### Elastic constant C11, Young's modulus, volume per atom and elastic constant C44 across crystals with the Heusler structure, computed values

For 18 crystals with the Heusler structure we computed the elastic constant C11, Young's modulus, volume per atom and elastic constant C44 with r2SCAN in VASP 6.6.1, and the results are collected in the table.

```
crystal  C11 (GPa)  Young's modulus (GPa)  volume per atom (Å³)  C44 (GPa)
TaAlFe2     452.05                 395.10                12.618      162.6
VAlFe2      461.73                 398.50                11.319      160.6
MnGaCo2     255.44                 253.99                11.428      154.7
AlRu2Mo     352.99                 254.69                14.075      120.7
HfRu2Sn     389.52                 310.85                16.378      120.5
ZrFe2Sn     340.41                 287.90                14.890      116.1
TiCo2Sn     259.60                 232.74                13.896      113.6
ZrCo2Sn     254.33                 221.70                15.350      101.3
MgGaNi2     156.73                 123.63                12.506       97.0
V2FeW       470.37                 310.44                13.042       96.8
MnNi2Si     215.64                 129.11                11.363       92.2
ScTaFe2     387.27                 264.16                14.233       82.5
MnNi2Sb     155.52                  85.24                13.709       78.5
MnPd2Sn     155.72                  93.97                16.352       70.6
MgAlAg2     113.06                  99.70                16.805       67.2
MgCdAg2      90.00                  67.62                18.317       55.3
LaCdHg2      82.58                  47.40                25.236       19.3
LaAlHg2      76.74                   8.41                24.437        0.9
```

The elastic constant C11 and the Young's modulus broadly move together here. Where the elastic constant C11 is higher, the Young's modulus is mostly higher too. The tendency does not hold for V2FeW and TaAlFe2. The elastic constant C11 of V2FeW is higher, 470.37 GPa compared with 452.05 GPa, but its Young's modulus, 310.44 GPa, is lower than that of TaAlFe2, 395.10 GPa. Averaged over the 5 crystals that contain iron, the elastic constant C11 is 422.37 GPa. For the remaining crystals the average is 196.76 GPa. Among these crystals, LaAlHg2 has the lowest elastic constant C11, 76.74 GPa, while V2FeW has the highest elastic constant C11, 470.37 GPa.